### Films with (10-10) faces: calculated mean nearest-neighbour distance and work function

For each of 10 films with (10-10) faces, the mean nearest-neighbour distance and work function were calculated using PBE as implemented in VASP 6.6.1, and the results are collected in the following table.

| crystal | crystal structure | film | mean nearest-neighbour distance (Å) | work function (eV) |
|---|---|---|---|---|
| LaZnNi(10-10) | P-62m | 6.3 Å | 2.6884 | 2.72 |
| NbN(10-10) | – | 8 Å, Nb at the surface | 2.1558 | 3.63 |
| Ta2C(10-10) | CdI2 type | 8.1 Å | 2.1518 | 3.73 |
| TaNbC2(10-10) | R-3m | 5.5 Å | 2.0514 | 4.15 |
| CuAuSb2(10-10) | – | 11 Å, Sb at the surface | 2.6794 | 4.34 |
| AgAu(10-10) | R-3m | 6.8 Å | 2.8125 | 4.78 |
| WN(10-10) | wurtzite | 5.1 Å | 1.9190 | 4.90 |
| CoIr(10-10) | NiAs type | 6.9 Å | 2.5458 | 5.03 |
| InP(10-10) | – | 10 Å, P at the surface | 2.7534 | 5.32 |
| InCuO2(10-10) | R-3m | 5.8 Å | 1.8823 | 5.55 |

InCuO2(10-10) shows the largest work function of all entries, 5.55 eV. At the other end of the range lies LaZnNi(10-10), with 2.72 eV. No clear relation between the work function and the mean nearest-neighbour distance is apparent in this table.